Crystals that contain zirconium and their volume per atom, formation energy and band gap

For 9 crystals that contain zirconium, the table gives the volume per atom, formation energy and band gap. These values come from calculations with WC, carried out in SIESTA. The column for mean atomic mass is determined by the formula alone, not by the calculations.

| crystal | volume per atom (Å³) | mean atomic mass (u) | formation energy (eV/atom) | band gap (eV) |
|---|---|---|---|---|
| ZrTi2Pb3O9 (Pmm2) | 13.2 | 63.5 | -2.5265 | 2.10 |
| ZrMo3N4 (P2/m) | 10.4 | 54.4 | -1.0527 | 0.00 |
| YZrHf2 (Pmm2) | 23.6 | 134.3 | 0.0855 | 0.00 |
| ZrHfTi4N6 (Cm) | 10.3 | 45.4 | -2.1329 | 0.00 |
| ZrHfPb2O6 (P4/mmm) | 14.2 | 78.0 | -2.6132 | 2.31 |
| Zr2TiMo2N5 (R-3m) | 10.6 | 49.2 | -1.5048 | 0.00 |
| LuZrHf2 (Pmm2) | 22.9 | 155.8 | 0.0278 | 0.00 |
| Zr2HfN3 (P2_1/m) | 11.8 | 67.2 | -2.1702 | 0.00 |
| Zr2TiSiO8 (I-4) | 10.3 | 32.2 | -3.3283 | 3.07 |

If we compare the volume per atom with the mean atomic mass, we find that the two rise together for the most part. ZrTi2Pb3O9 does not fit this tendency: its volume per atom is larger than that of Zr2HfN3 (13.2 Å³ against 11.8 Å³), yet its mean atomic mass is lower (63.5 u against 67.2 u). Among the crystals, 4 contain nitrogen. Their mean volume per atom is 10.8 Å³, whereas that of the others is 16.8 Å³.